# Formation energy, elastic constant C12 and volume per atom of crystals that contain sodium

Below are MACE-MPA-0 values of formation energy, elastic constant C12 and volume per atom for 10 crystals that contain sodium, obtained with MACE.

| crystal | formation energy (eV/atom) | C12 (GPa) | volume per atom (Å³) |
|---|---|---|---|
| NaGa2Cd (Heusler) | -0.0343 | 30.5 | 21.657 |
| NaBi3 (Cu3Au type) | -0.1535 | 35.6 | 30.560 |
| NaLuBiI (P4/mmm) | -0.8576 | 39.4 | 31.578 |
| Na3TaS4 (P-43m) | -1.0806 | 3.1 | 40.962 |
| NaTe2O6 (Fd-3m) | -1.2496 | 55.1 | 16.039 |
| NaBiO3 (R3c) | -1.2547 | 63.1 | 13.812 |
| Na2CdSe2O6 (R-3m) | -1.3314 | 45.5 | 15.507 |
| Na2TaBiO6 (P4/mmm) | -1.9572 | 46.5 | 13.655 |
| Na2TaNbO6 (P4/m) | -2.6903 | 69.0 | 12.377 |
| NaLiTa2O6 (R32) | -2.8186 | 56.0 | 11.630 |

- Crystals with a larger volume per atom mostly have a lower elastic constant C12.
- An exception is NaLuBiI: its volume per atom is larger than that of NaGa2Cd (31.578 Å³ against 21.657 Å³), yet its elastic constant C12 is higher (39.4 GPa against 30.5 GPa).
- The 6 crystals that contain oxygen have a mean elastic constant C12 of 55.9 GPa, against 27.1 GPa for the rest.
- Among these crystals, Na2TaNbO6 shows the highest elastic constant C12 and Na3TaS4 the lowest, with 69.0 GPa and 3.1 GPa.

Such calculations do not show whether all of these crystals can be made, and some exist only on paper.